# Band gap and ionisation energy of films that contain germanium

The table lists the band gap and ionisation energy of 7 films that contain germanium, calculated with PBEsol in ABINIT.

| crystal | crystal structure | film | band gap (eV) | ionisation energy (eV) |
|---|---|---|---|---|
| GeS(11-20) | R3m | 11.3 Å | 0.8 | 4.88 |
| Mg2Ge(111) | antifluorite | 14.7 Å | 0.4 | 3.30 |
| Ge2SiN4(010) | P2_1/m | 6.1 Å | 1.4 | 6.27 |
| SiGeO4(001) | P2_1 | 21.1 Å | 2.9 | 8.09 |
| Sc2GeTe3Se(100) | Imm2 | 8.6 Å | 0.4 | 4.61 |
| Sc2GeS4(100) | I-4m2 | 5.2 Å | 1.0 | 5.03 |
| MgTiAu2Ge2(11-20) | R3m | 4.3 Å | 0.2 | 4.59 |

The ionisation energy ranges from 3.30 eV for Mg2Ge(111) to 8.09 eV for SiGeO4(001). A larger band gap tends to go with a higher ionisation energy. One exception is Mg2Ge(111). Its band gap is larger than that of MgTiAu2Ge2(11-20), 0.4 eV against 0.2 eV, but its ionisation energy is lower, 3.30 eV against 4.59 eV.